For each of 20 indium-doped crystals the table gives substitution energy and maximum gap near the Fermi level from PBE calculations run in Quantum ESPRESSO.

<table>
<tr><th>crystal</th><th>crystal structure</th><th>defect</th><th>substitution energy (eV)</th><th>max. gap near the Fermi level (eV)</th></tr>
<tr><td>ZnCdSe2</td><td>R3m</td><td>In-doped, cell of 28 atoms</td><td>0.840</td><td>0.4</td></tr>
<tr><td>GaFeO3</td><td>R32</td><td>In-doped, cell of 40 atoms</td><td>1.001</td><td>0.3</td></tr>
<tr><td>CaSnF6</td><td>R-3</td><td>In-doped, cell of 32 atoms</td><td>3.620</td><td>5.3</td></tr>
<tr><td>Mg2ZnO3</td><td>C2/c</td><td>In-doped, cell of 36 atoms</td><td>2.035</td><td>2.1</td></tr>
<tr><td>La2SnPbO6</td><td>R-3</td><td>In-doped, cell of 40 atoms</td><td>0.616</td><td>1.6</td></tr>
<tr><td>Al2GaN3</td><td>P3m1</td><td>In-doped, cell of 48 atoms</td><td>1.788</td><td>2.5</td></tr>
<tr><td>BaSnO3</td><td>cubic perovskite</td><td>In-doped, cell of 40 atoms</td><td>1.749</td><td>0.8</td></tr>
<tr><td>Si3GeO8</td><td>Cmmm</td><td>In-doped, cell of 24 atoms</td><td>6.164</td><td>2.9</td></tr>
<tr><td>LiSn2SbO6</td><td>R3</td><td>In-doped, cell of 30 atoms</td><td>0.185</td><td>0.3</td></tr>
<tr><td>ZrTiSn2O6</td><td>R3m</td><td>In-doped, cell of 40 atoms</td><td>6.489</td><td>2.1</td></tr>
<tr><td>Hf2SiGeO8</td><td>I-4</td><td>In-doped, cell of 24 atoms</td><td>8.041</td><td>3.7</td></tr>
<tr><td>Ga2O3</td><td>R-3c</td><td>In-doped, cell of 40 atoms</td><td>0.991</td><td>2.2</td></tr>
<tr><td>MgGa2O4</td><td>spinel</td><td>In-doped, cell of 28 atoms</td><td>1.100</td><td>2.7</td></tr>
<tr><td>ZrHfSi2O8</td><td>I-4m2</td><td>In-doped, cell of 48 atoms</td><td>7.881</td><td>4.4</td></tr>
<tr><td>HfGeO4</td><td>I4_1/a</td><td>In-doped, cell of 24 atoms</td><td>2.676</td><td>3.8</td></tr>
<tr><td>Cd2SeS</td><td>P3m1</td><td>In-doped, −2.4% biaxial strain in the (0001) plane, cell of 36 atoms</td><td>0.673</td><td>0.5</td></tr>
<tr><td>PbTiO3</td><td>P4mm</td><td>In-doped, cell of 30 atoms</td><td>1.024</td><td>1.0</td></tr>
<tr><td>Si3Ge3N8</td><td>P-6</td><td>In-doped, cell of 28 atoms</td><td>2.943</td><td>2.8</td></tr>
<tr><td>MgSnAs2</td><td>I-42d</td><td>In-doped, cell of 32 atoms</td><td>0.489</td><td>0.4</td></tr>
<tr><td>AlGa3AsP3</td><td>Amm2</td><td>In-doped, cell of 32 atoms</td><td>0.926</td><td>1.0</td></tr>
</table>

In this table, a larger maximum gap near the Fermi level usually comes with a higher substitution energy. The tendency fails for In-doped La2SnPbO6 compared with In-doped GaFeO3. Its maximum gap near the Fermi level is larger (1.6 eV against 0.3 eV), but its substitution energy is lower (0.616 eV against 1.001 eV). Mean maximum gap near the Fermi level: 4.0 eV for the 3 crystals that contain hafnium, 1.7 eV for the remaining ones. Only neutral defects are considered, and the atoms removed or added are exchanged with the pure elements.